For 6 crystals of space group Amm2, the formation energy and band gap given below were obtained from PBE calculations carried out in GPAW. The mean atomic mass is not a result of the calculations but follows directly from the chemical formula.

```
crystal         formation energy (eV/atom)  band gap (eV)  mean atomic mass (u)
Cu3Ag3Sn2                             0.03          0.000                    94
Ga3InAs4                             -0.30          0.000                    78
Zr3Ta3Ga4                            -0.35          0.000                   110
NaLiHf4Cu2Se10                       -1.15          0.496                    92
WMoTeO9                              -1.57          1.046                    46
CaSn2PbO6                            -1.72          1.586                    58
```

A higher formation energy is, for most entries, accompanied by a smaller band gap.